# Crystals of space group Cm compared by maximum zone-centre phonon frequency without LO shift, Poisson's ratio and Debye temperature

For 14 crystals of space group Cm, the table gives maximum zone-centre phonon frequency without LO shift, Poisson's ratio and Debye temperature as calculated with PET-OMAD-S in UPET.

| crystal | max. phonon at Γ, no LO shift (cm⁻¹) | Poisson's ratio | elastic Debye temperature (K) |
|---|---|---|---|
| Ag2HgSnSe3S | 305 | 0.382 | 163.38 |
| Zn3Cd5Te8 | 183 | 0.326 | 179.61 |
| ZrHfV4 | 287 | 0.478 | 115.18 |
| Zn2Cd2TeSe3 | 195 | 0.339 | 203.42 |
| Si11Sn | 495 | 0.271 | 475.32 |
| In4SbAs2P | 299 | 0.302 | 224.80 |
| Al4SbAsP2 | 423 | 0.279 | 384.05 |
| Sc3Al2InN6 | 709 | 0.335 | 526.43 |
| Si3Ge3Pb2 | 442 | 0.286 | 246.55 |
| YScIn2N4 | 571 | 0.260 | 535.01 |
| Al3In2Sb2N3 | 672 | 0.332 | 318.55 |
| GaIn4BP6 | 600 | 0.286 | 337.06 |
| YGaN2 | 692 | 0.349 | 398.27 |
| Sc5InN6 | 644 | 0.304 | 566.29 |

- A tendency is clear: where the Debye temperature is higher, the maximum zone-centre phonon frequency without LO shift is mostly higher too.
- Compare Si11Sn with Al3In2Sb2N3: Si11Sn has the higher Debye temperature, 475.32 K against 318.55 K, and still its maximum zone-centre phonon frequency without LO shift (495 cm⁻¹) is lower than that of Al3In2Sb2N3 (672 cm⁻¹).
- Taking the 5 crystals that contain nitrogen as one group, their mean maximum zone-centre phonon frequency without LO shift is 658 cm⁻¹, against 359 cm⁻¹ for the rest.